Here we report the surface energy, ionisation energy and minimum direct gap for 11 films that contain selenium, all calculated with PBEsol using GPAW.

| crystal | crystal structure | film | surface energy (J/m²) | ionisation energy (eV) | minimum direct gap (eV) |
|---|---|---|---|---|---|
| ZnSe(110) | zinc blende | 12.0 Å | 0.4 | 5.665 | 1.716 |
| Cd3Hg3TeSe2S3(10-10) | P31m | 12.8 Å | 0.2 | 5.544 | 0.781 |
| PbSe(001) | rock salt | 9.3 Å | 0.3 | 4.438 | 0.649 |
| Zn4SeS3(11-20) | P3m1 | 3.8 Å | 0.4 | 6.116 | 2.920 |
| Mg4TeSeS2(11-20) | P3m1 | 10.5 Å | 0.4 | 5.605 | 2.273 |
| GaInTl2Se4(110) | P2/m | 17.0 Å | 0.3 | 4.671 | 0.240 |
| SnSe(110) | rock salt | 8.4 Å | 0.3 | 4.530 | 0.651 |
| Bi2Sb2Te3Se3(010) | C2/m | 4.2 Å | 0.3 | 4.799 | 1.314 |
| InCdAgSe3(010) | Cm | 8.5 Å | 0.3 | 5.527 | 1.080 |
| Sc2GeTe2Se2(100) | Imm2 | 5.6 Å | 0.2 | 4.723 | 1.093 |
| CdPbSe2(11-20) | R-3m | 4.2 Å | 0.2 | 5.087 | 1.937 |

GaInTl2Se4(110) shows the smallest minimum direct gap (0.240 eV), while Zn4SeS3(11-20) shows the largest (2.920 eV). In most cases, a crystal whose ionisation energy is higher also has a larger minimum direct gap. The tendency does not hold for Cd3Hg3TeSe2S3(10-10) and Bi2Sb2Te3Se3(010). Although Cd3Hg3TeSe2S3(10-10) has a higher ionisation energy (5.544 eV, against 4.799 eV for Bi2Sb2Te3Se3(010)), its minimum direct gap of 0.781 eV is smaller than the 1.314 eV of Bi2Sb2Te3Se3(010).